Computed elastic constant C12, density of states near the Fermi level, elastic constant C11 and shear modulus of elemental crystals

The following elastic constant C12, density of states near the Fermi level, elastic constant C11 and shear modulus of 7 elemental crystals were calculated with the unnamed code at the PBEsol level.

```
crystal        C12 (GPa)  DOS within 0.2 eV of the Fermi level (states/eV per atom)  C11 (GPa)  shear modulus (GPa)
Cs (bcc)               2                                                      1.273        2.4                    1
Ba (bcc)               8                                                      1.230       12.8                    6
Sn (R-3)              31                                                      0.214       67.7                   19
La (P6_3/mmc)         17                                                      1.528       55.2                   19
Sn (diamond)          31                                                      0.072       62.2                   22
Y (hcp)               24                                                      1.944       77.3                   27
Ge (diamond)          44                                                      0.019      114.2                   48
```

As a rule, though not strictly, elastic constants C11 and shear moduli rise together in this table. Compare Sn (R-3) with Sn (diamond): the elastic constant C11 is 67.7 GPa against 62.2 GPa, while the shear modulus is 19 GPa against 22 GPa, so the shear modulus of Sn (R-3) is lower despite its higher elastic constant C11.